# Crystals that contain tantalum, minimum direct gaps

I ran PBE calculations in GPAW 26.7.0 on 7 crystals that contain tantalum to get their minimum direct gaps. The table gives the results. The mean atomic mass is determined by the formula and is not a computed result.

| crystal | mean atomic mass (u) | minimum direct gap (eV) |
|---|---|---|
| TaSi2AsO8 (I-4m2) | 36.67 | 2.23 |
| TaVO5 (P2_1/m) | 44.56 | 1.74 |
| Ta3N5 (Cmcm) | 76.61 | 1.47 |
| TaBiSe4 (I4_1/amd) | 117.64 | 2.49 |
| TaNbO5 (Cm) | 50.55 | 3.00 |
| TaBiO4 (Cmc2_1) | 75.65 | 3.02 |
| ScTaO4 (P2_1) | 48.32 | 3.21 |

As far as I can tell, the mean atomic mass and the minimum direct gap vary independently in this table. ScTaO4 has the largest minimum direct gap in the table, 3.21 eV, and Ta3N5 the smallest, 1.47 eV.